The table lists the calculated band gaps of 14 crystals of space group I-42m, obtained at the r2SCAN+rVV10 level with VASP. The atomic positions and cells came from an earlier relaxation with r2SCAN. The column of mean atomic masses derived from the formulas, not from the calculations.

| crystal | mean atomic mass (u) | band gap (eV) |
|---|---|---|
| ZrHf2SnS8 | 68.6 | 1.316 |
| BaCaHf2O6 | 63.0 | 4.676 |
| SrSn2PbO6 | 62.8 | 2.153 |
| SrCaHf2O6 | 58.1 | 4.793 |
| Cu3SbS4 | 55.1 | 0.000 |
| KLaSn2O6 | 51.1 | 2.411 |
| SrTi2PbO6 | 48.7 | 2.276 |
| CaAg2SiO4 | 43.5 | 0.333 |
| SrCaNb2O6 | 41.0 | 0.000 |
| SrCaZr2O6 | 40.6 | 4.309 |
| SrCaTi2O6 | 31.9 | 2.581 |
| Cu2SiO4 | 31.3 | 0.459 |
| SrTiAl2O6 | 28.5 | 1.659 |
| K2CaSiO4 | 26.3 | 3.859 |

Where only one element changed, moving down its group, the band gap went up steadily: SrCaTi2O6 2.581 eV, SrCaZr2O6 4.309 eV, SrCaHf2O6 4.793 eV. No clear link between the mean atomic mass and the band gap emerged from these values.

Among the 3 crystals that contain hafnium, the band gap averaged 3.595 eV, against 1.822 eV among the rest. Similar mean atomic masses did not mean similar band gaps: BaCaHf2O6 and SrSn2PbO6 had 63.0 u and 62.8 u, but 4.676 eV and 2.153 eV.